Calculations with r2SCAN+rVV10 in the unnamed plane-wave code gave the minimum direct gap, mean nearest-neighbour distance and ionisation energy of 9 sheets that contain oxygen, which are listed in the table.

| crystal | form | minimum direct gap (eV) | mean nearest-neighbour distance (Å) | ionisation energy (eV) |
|---|---|---|---|---|
| MgMn2O8 | 3 layers | 1.9 | 1.63 | 8.732 |
| MoO3 | single layer | 3.1 | 1.75 | 8.857 |
| ZnWO4 | single layer | 4.2 | 1.84 | 7.944 |
| NiO2 | 2 layers | 1.8 | 1.86 | 8.533 |
| TiGeO3 | single layer | 2.3 | 1.91 | 6.091 |
| ZnSn2O3 | single layer | 2.5 | 2.10 | 5.304 |
| SnO | 5 layers | 1.9 | 2.22 | 4.253 |
| NbI2O | 3 layers | 1.1 | 2.34 | 5.493 |
| Tl2O | 4 layers | 1.0 | 2.52 | 4.937 |

Where the mean nearest-neighbour distance was larger, the ionisation energy was mostly lower. MoO3 and MgMn2O8 did not fit this. The mean nearest-neighbour distance of MoO3 was larger (1.75 Å against 1.63 Å), but its ionisation energy, 8.857 eV, was higher than the 8.732 eV of MgMn2O8. The mean nearest-neighbour distance ranged from 1.63 Å for MgMn2O8 to 2.52 Å for Tl2O.